# Electron affinity and band gap for a set of films that contain zinc

We calculated the electron affinity and band gap of 15 films that contain zinc with PW91, using GPAW 26.7.0, and collected the results in the table below. We took structures that had already been relaxed with PBE.

| crystal | crystal structure | film | electron affinity (eV) | band gap (eV) |
|---|---|---|---|---|
| K4ZnP2(11-20) | R-3m | 14.2 Å | 2.337 | 0.456 |
| ZnSiP2(110) | I-42d | 13.4 Å | 4.692 | 0.908 |
| CdZnS2(10-10) | P6_3mc | 10.4 Å | 4.575 | 1.209 |
| ZnTe(10-10) | wurtzite | 15.1 Å | 3.819 | 1.432 |
| ZnCd2Te3(11-20) | P3m1 | 9.2 Å | 3.924 | 1.435 |
| Zn3SO2(110) | Cmc2_1 | 15.5 Å | 4.910 | 1.549 |
| MgZnCd2Te4(010) | Cm | 9.2 Å | 3.759 | 1.711 |
| Zn2TeSe(11-20) | R3m | 6.3 Å | 3.793 | 1.721 |
| ZnCd2SeS2(010) | Imm2 | 4.1 Å | 3.571 | 2.027 |
| ZnCdSeS(11-20) | P3m1 | 6.2 Å | 4.015 | 2.041 |
| MgZnO2(010) | Pmc2_1 | 17.0 Å | 4.341 | 2.056 |
| MgZn3Se2S2(11-20) | P3m1 | 10.0 Å | 3.790 | 2.154 |
| MgZnTe2(11-20) | P3m1 | 8.9 Å | 3.478 | 2.193 |
| MgZnSe2(11-20) | P3m1 | 8.3 Å | 3.786 | 2.351 |
| ZnF2(001) | rutile | 7.9 Å | 4.236 | 3.520 |

Looking at the band gap, ZnF2(001) comes out on top with 3.520 eV, and K4ZnP2(11-20) comes last with 0.456 eV. For this set of crystals, knowing the electron affinity tells us little about the band gap.